**Results for crystals of space group Cm: minimum optical phonon frequency, maximum zone-centre phonon frequency without LO shift and band gap**

For 14 crystals of space group Cm, the minimum optical phonon frequency, maximum zone-centre phonon frequency without LO shift and band gap were calculated in VASP at the PBEsol level and are listed in the table.

| crystal | min. optical phonon at Γ (cm⁻¹) | max. phonon at Γ, no LO shift (cm⁻¹) | band gap (eV) |
|---|---|---|---|
| GeSnTeSe | 16.5 | 160 | 0.0 |
| Cd4Te2SeS | 28.3 | 262 | 0.4 |
| ZrHfPb2Se6 | 21.0 | 285 | 0.8 |
| CaMg2CdSe4 | 30.4 | 287 | 1.9 |
| Mg2ZnHgSe4 | 27.8 | 293 | 0.9 |
| In4SbAsP2 | 35.5 | 303 | 0.0 |
| AlGa2InSb4 | 31.5 | 311 | 0.0 |
| Ga4InSb4P | 34.7 | 331 | 0.0 |
| Al5InAs3P3 | 71.1 | 408 | 1.2 |
| TaNbP4 | 157.4 | 445 | 0.0 |
| NaLuC4 | 108.3 | 1878 | 2.1 |
| KPTeH2O3 | 69.2 | 2276 | 2.9 |
| RbPTeH2O3 | 68.6 | 2356 | 2.8 |
| NaPTeH2O3 | 63.4 | 2392 | 2.8 |

NaPTeH2O3 has the highest maximum zone-centre phonon frequency without LO shift, at 2392 cm⁻¹. GeSnTeSe has the lowest, at 160 cm⁻¹. The maximum zone-centre phonon frequency without LO shift and the minimum optical phonon frequency tend to rise together: where the maximum zone-centre phonon frequency without LO shift is higher, the minimum optical phonon frequency is usually higher. NaPTeH2O3 goes against this tendency. Its maximum zone-centre phonon frequency without LO shift is higher than that of TaNbP4 (2392 cm⁻¹ against 445 cm⁻¹), yet its minimum optical phonon frequency is lower (63.4 cm⁻¹ against 157.4 cm⁻¹). A further case is RbPTeH2O3 against Al5InAs3P3: maximum zone-centre phonon frequency without LO shift of 2356 cm⁻¹ for RbPTeH2O3 and 408 cm⁻¹ for Al5InAs3P3, so RbPTeH2O3 has the higher maximum zone-centre phonon frequency without LO shift, whereas the minimum optical phonon frequency of RbPTeH2O3 is lower (68.6 cm⁻¹ against 71.1 cm⁻¹). The mean maximum zone-centre phonon frequency without LO shift is 2341 cm⁻¹ for the 3 crystals that contain hydrogen and 451 cm⁻¹ for all others.